Table of formation energy and density of states near the Fermi level for crystals that contain tantalum

For 6 crystals that contain tantalum, the table reports the formation energy and density of states near the Fermi level as calculated with PBE+SOC in the unnamed plane-wave code. The mean atomic mass does not come from the calculations. It follows from the formula.

| crystal | formation energy (eV/atom) | DOS within 0.2 eV of the Fermi level (states/eV per atom) | mean atomic mass (u) |
|---|---|---|---|
| TaNb (Cmmm) | -0.0003 | 1.454 | 137 |
| TaW (Cmmm) | -0.0556 | 0.783 | 182 |
| TaMo (Cmmm) | -0.1006 | 0.724 | 138 |
| TaGe (I-4m2) | 0.2892 | 0.611 | 127 |
| TaRe (Cmmm) | -0.1935 | 0.497 | 184 |
| TaSiC2 (P6_3mc) | 0.0629 | 0.343 | 58 |

No crystal here exceeds TaGe in formation energy (0.2892 eV/atom), and none falls below TaRe (-0.1935 eV/atom). The formation energy and the mean atomic mass mostly run in opposite directions: a higher formation energy usually comes with a lower mean atomic mass. One exception involves TaW and TaMo. The formation energy of TaW (-0.0556 eV/atom) exceeds that of TaMo (-0.1006 eV/atom), while its mean atomic mass (182 u) is higher than that of TaMo (138 u).